# Crystals of space group P31m: calculated shear modulus, effective electron mass, Debye temperature and effective hole mass

I ran PBEsol calculations in the unnamed plane-wave code for 19 crystals of space group P31m, and the table gives the resulting shear modulus, effective electron mass, Debye temperature and effective hole mass.

| crystal | shear modulus (GPa) | electron mass (mₑ) | elastic Debye temperature (K) | hole mass (mₑ) |
|---|---|---|---|---|
| Al3In3Sb2As3P | 29.1 | 0.051 | 273.96 | 0.128 |
| Al3In3SbAs3P2 | 31.4 | 0.069 | 297.01 | 0.160 |
| Zn5CdTe6 | 21.5 | 0.084 | 209.34 | 0.213 |
| AlGa2In3N6 | 72.5 | 0.090 | 479.93 | 0.252 |
| Mg2ZnCd3Te6 | 13.8 | 0.102 | 171.24 | 0.273 |
| Cd6SeS5 | 16.9 | 0.107 | 210.17 | 0.290 |
| Zn6Te3SeS2 | 26.4 | 0.110 | 257.54 | 0.220 |
| Mg3Zn2CdTe6 | 14.4 | 0.111 | 184.38 | 0.277 |
| MgZn3Cd2O6 | 30.6 | 0.133 | 330.07 | 0.399 |
| AlGa3In2N6 | 85.4 | 0.138 | 535.41 | 0.388 |
| MgCd5SeS5 | 16.8 | 0.138 | 220.00 | 0.382 |
| Al3Ga2InP6 | 44.0 | 0.298 | 430.41 | 0.309 |
| Li2Al3AgTe6 | 14.3 | 0.299 | 188.55 | 0.362 |
| Al5InP6 | 41.7 | 0.326 | 459.48 | 0.395 |
| B6P5N | 177.1 | 0.334 | 1131.36 | 0.384 |
| B6SbP5 | 145.8 | 0.376 | 873.71 | 0.392 |
| B6AsN5 | 282.2 | 0.393 | 1409.50 | 0.663 |
| Si3Ge2PbC6 | 142.2 | 0.399 | 705.96 | 0.498 |
| Si3GePb2C6 | 117.7 | 0.408 | 579.60 | 0.427 |

In terms of shear modulus, B6AsN5 was at the top with 282.2 GPa and Mg2ZnCd3Te6 at the bottom with 13.8 GPa. Crystals with a higher Debye temperature mostly had a higher shear modulus as well. This did not hold for MgCd5SeS5 compared with Zn5CdTe6. With a higher Debye temperature of 220.00 K against 209.34 K, MgCd5SeS5 still had a lower shear modulus, 16.8 GPa against 21.5 GPa. The 3 crystals that contain boron had a mean shear modulus of 201.7 GPa, against 44.9 GPa for the rest.